This exercise uses 10 films with (111) faces. Their surface energy and mean nearest-neighbour distance come from calculations with EAM in LAMMPS.

```
crystal     crystal structure    film  surface energy (J/m²)  mean nearest-neighbour distance (Å)
Fe(111)                   bcc   7.2 Å                  1.996                               2.4494
Ni(111)                   fcc  12.2 Å                  1.787                               2.4879
Co3Cu(111)         Cu3Au type   6.1 Å                  1.836                               2.4945
Cu(111)                   fcc   6.2 Å                  1.238                               2.5265
PdPt3(111)         Cu3Au type   6.9 Å                  2.016                               2.6946
TaAg3(111)         Cu3Au type   4.8 Å                  0.849                               2.7038
Pd(111)                   fcc  13.7 Å                  1.215                               2.7108
Ag3Pd(111)         Cu3Au type   7.1 Å                  1.034                               2.7975
Ag3Au(111)         Cu3Au type   7.0 Å                  0.936                               2.8269
Al(111)                   fcc  11.5 Å                  0.871                               2.8601
```

The surface energy and the mean nearest-neighbour distance mostly move in opposite ways. A crystal with a higher surface energy usually has a smaller mean nearest-neighbour distance. Compare PdPt3(111) and Ni(111). The surface energy is higher for PdPt3(111), 2.016 J/m² against 1.787 J/m². Still, the mean nearest-neighbour distance of PdPt3(111) is larger, 2.6946 Å against 2.4879 Å. Compare Ag3Pd(111) and TaAg3(111) as well. The surface energy is 1.034 J/m² for Ag3Pd(111) and 0.849 J/m² for TaAg3(111). The higher surface energy thus belongs to Ag3Pd(111). Even so, the mean nearest-neighbour distance of Ag3Pd(111) (2.7975 Å) is larger than that of TaAg3(111) (2.7038 Å). Of all the crystals, Al(111) has the largest mean nearest-neighbour distance. It is 2.8601 Å. At the other end stands Fe(111), with 2.4494 Å.